In the table that follows, each of 15 crystals of three elements is listed with its elastic constant C11 and elastic constant C33, as calculated in SIESTA with LDA.

| crystal | structure | C11 (GPa) | C33 (GPa) |
|---|---|---|---|
| AgPO3 | R-3 | 369.2 | 253 |
| ScAlAs2 | P4/mmm | 166.3 | 176 |
| ZrSeS | P3m1 | 136.0 | 55 |
| InHgO | P4/mmm | 123.4 | 100 |
| In3As2P | I-4m2 | 110.2 | 89 |
| ZnGeAs2 | I-42d | 105.1 | 103 |
| BiSbSe3 | R3m | 103.2 | 63 |
| GaSbAs2 | P3m1 | 89.0 | 54 |
| LiGaS2 | P3m1 | 88.8 | 72 |
| GaInSe2 | P6_3mc | 82.0 | 55 |
| AgInTe2 | I-42d | 64.6 | 64 |
| Sn2SbBr | P-6m2 | 56.5 | 73 |
| Ga3Pb2S2 | R-3m | 55.7 | 105 |
| LiSnPb | P6_3/mmc | 53.1 | 90 |
| Mg4AsBr5 | P-62m | 46.1 | 91 |

No clear connection between the elastic constant C11 and the elastic constant C33 can be read from these values. The elastic constant C11 ranges from 46.1 GPa for Mg4AsBr5 up to 369.2 GPa for AgPO3.